Volume per atom and formation energy of crystals that contain osmium

Below you find the volume per atom and formation energy of 10 crystals that contain osmium. None of these values were measured. They were calculated with MACE-MPA-0 in MACE.

<table>
<tr><th>crystal</th><th>structure</th><th>volume per atom (Å³)</th><th>formation energy (eV/atom)</th></tr>
<tr><td>OsSe2</td><td>rutile</td><td>20.6</td><td>0.0299</td></tr>
<tr><td>Os2Ge3</td><td>P-4c2</td><td>15.7</td><td>-0.0693</td></tr>
<tr><td>YOs2</td><td>P6_3/mmc</td><td>18.2</td><td>-0.3025</td></tr>
<tr><td>TiOs</td><td>CsCl type</td><td>14.8</td><td>-0.7143</td></tr>
<tr><td>K2LiOs2O6</td><td>R-3</td><td>14.0</td><td>-1.4092</td></tr>
<tr><td>Sr2HgOsO6</td><td>Fm-3m</td><td>14.9</td><td>-1.6838</td></tr>
<tr><td>Sr2CdOsO6</td><td>Fm-3m</td><td>14.4</td><td>-1.9267</td></tr>
<tr><td>Sr2ZnOsO6</td><td>Fm-3m</td><td>12.9</td><td>-2.0473</td></tr>
<tr><td>Sr2GaOsO6</td><td>Fm-3m</td><td>12.5</td><td>-2.1500</td></tr>
<tr><td>Ba2CaOsO6</td><td>Fm-3m</td><td>15.1</td><td>-2.4282</td></tr>
</table>

Let us start with the volume per atom. OsSe2 has the largest volume per atom in the table, at 20.6 Å³. Sr2GaOsO6 has the smallest, at 12.5 Å³. A pattern appears when we sort by volume per atom. As the volume per atom becomes larger, the formation energy mostly becomes higher. Some crystals may break the pattern. Be careful with this trend. For Ba2CaOsO6, the volume per atom is 15.1 Å³ and the formation energy is -2.4282 eV/atom. For K2LiOs2O6, the volume per atom is 14.0 Å³ and the formation energy is -1.4092 eV/atom. Here the larger volume per atom comes with a formation energy that is lower. Take the 6 crystals that contain oxygen. Their volume per atom averages 14.0 Å³. The other crystals average 17.3 Å³.